For 6 point defects in crystals that contain carbon, the gap between filled and empty levels, maximum shift of a host atom, defect formation energy and outward shift of the neighbours listed here were calculated with r2SCAN, using GPAW.

```
crystal  crystal structure                                             defect  gap between filled and empty levels (eV)  max. shift of a host atom (Å)  defect formation energy (eV)  mean outward shift of neighbours (Å)
Si5C3                P-43m  C-on-Si antisite (next to 4 Si), cell of 32 atoms                                     0.000                           0.25                        -3.363                                  -0.2
Si5SnC6               P31m          C vacancy (site 3 of 3), cell of 35 atoms                                     0.000                           0.47                         3.908                                   0.0
Si4SnC5                I-4                 C-on-Si antisite, cell of 40 atoms                                     1.963                           0.22                         4.097                                  -0.2
LiC                   Immm                       Li vacancy, cell of 31 atoms                                     0.000                           0.23                         4.537                                   0.1
SiC                 P6_3mc          C vacancy (site 1 of 2), cell of 31 atoms                                     0.098                           0.06                         4.791                                   0.0
HfSiC2                 R3m                       Hf vacancy, cell of 27 atoms                                     0.000                           0.21                         7.485                                   0.0
```

In general, a larger maximum shift of a host atom goes with a lower defect formation energy, though not in every case. One exception is the C vacancy in Si5SnC6: its maximum shift of a host atom is larger than that of the C-on-Si antisite in Si5C3 (0.47 Å against 0.25 Å), yet its defect formation energy, 3.908 eV, is higher than that of the C-on-Si antisite in Si5C3, -3.363 eV. The defect formation energy ranges from -3.363 eV for the C-on-Si antisite in Si5C3 to 7.485 eV for the Hf vacancy in HfSiC2. Only neutral defects are treated, and their energies are for atoms exchanged with the pure elements.